What this table holds is the substitution energy and change in volume per atom of 12 sulfur-doped crystals that contain phosphorus. None of it is measured: every value comes from PET-OMAD-S calculations run in UPET 0.3.1.

| crystal | crystal structure | defect | substitution energy (eV) | change in volume (%) |
|---|---|---|---|---|
| Sc2PBr3 | P4/mmm | S-doped, cell of 24 atoms | −1.8 | −0.4 |
| AlInSbP | R3m | S-doped, cell of 28 atoms | −1.5 | −2.2 |
| InP | rock salt | S-doped, cell of 32 atoms | −1.3 | 0.0 |
| Ga3AsPN | P3m1 | S-doped, cell of 24 atoms | −1.1 | −0.6 |
| Al5AsP4 | R3m | S-doped, cell of 40 atoms | −1.1 | −0.8 |
| AgAsPI | Pmm2 | S-doped, cell of 32 atoms | −0.6 | 0.3 |
| Ga2In5As5P2 | R3m | S-doped, cell of 42 atoms | −0.5 | 0.3 |
| AlGa3P4 | Amm2 | S-doped, cell of 32 atoms | −0.4 | 0.1 |
| Nb2PC | P6_3/mmc | S-doped, cell of 32 atoms | −0.2 | 0.1 |
| Cd2PCl | R3m | S-doped, +2.4% biaxial strain in the (0001) plane, cell of 28 atoms | 0.2 | 0.7 |
| BaIr2P2 | I4/mmm | S-doped, cell of 25 atoms | 0.8 | −0.2 |
| Pd3P | Pnma | S-doped, cell of 32 atoms | 1.2 | 0.4 |

Of all the crystals here, the change in volume per atom is largest for S-doped Cd2PCl (0.7 %) and smallest for S-doped AlInSbP (−2.2 %). Looking across the table, a larger change in volume per atom tends to come with a higher substitution energy. Compare S-doped AgAsPI with S-doped BaIr2P2. The change in volume per atom is larger for S-doped AgAsPI (0.3 % against −0.2 %), but the substitution energy of S-doped AgAsPI is lower (−0.6 eV against 0.8 eV). Of the crystals here, 3 contain aluminium. Their mean change in volume per atom is −1.0 %, against 0.1 % for the others.